Crystals that contain iron and their maximum atomic spin moments

This section reports the maximum atomic spin moments of 7 crystals that contain iron. The values were computed at the WC level using SIESTA 5.4.2. The crystal structures had been relaxed with PBEsol before these calculations. The mean atomic mass is not a calculated result. It follows directly from the chemical formula.

| crystal | mean atomic mass (u) | max. spin moment of an atom (μB) |
|---|---|---|
| FePb2TeSe2 (P3m1) | 125.96 | 3.39 |
| FeCoNiPt (Pmmm) | 92.14 | 2.85 |
| RbZrFeAs2 (I-4m2) | 76.48 | 2.95 |
| LiAlFe4Se8 (F-43m) | 63.51 | 1.03 |
| FeNi (CsCl type) | 57.27 | 2.73 |
| AlFe7 (I4/mmm) | 52.24 | 2.28 |
| FeCo2NiB2 (Fmm2) | 42.34 | 2.05 |

The maximum atomic spin moment ranges from 1.03 μB for LiAlFe4Se8 to 3.39 μB for FePb2TeSe2. In general, the maximum atomic spin moment rises with the mean atomic mass, though not in every case. The tendency does not hold for LiAlFe4Se8 and AlFe7: LiAlFe4Se8 has the higher mean atomic mass, 63.51 u against 52.24 u, but a smaller maximum atomic spin moment, 1.03 μB against 2.28 μB.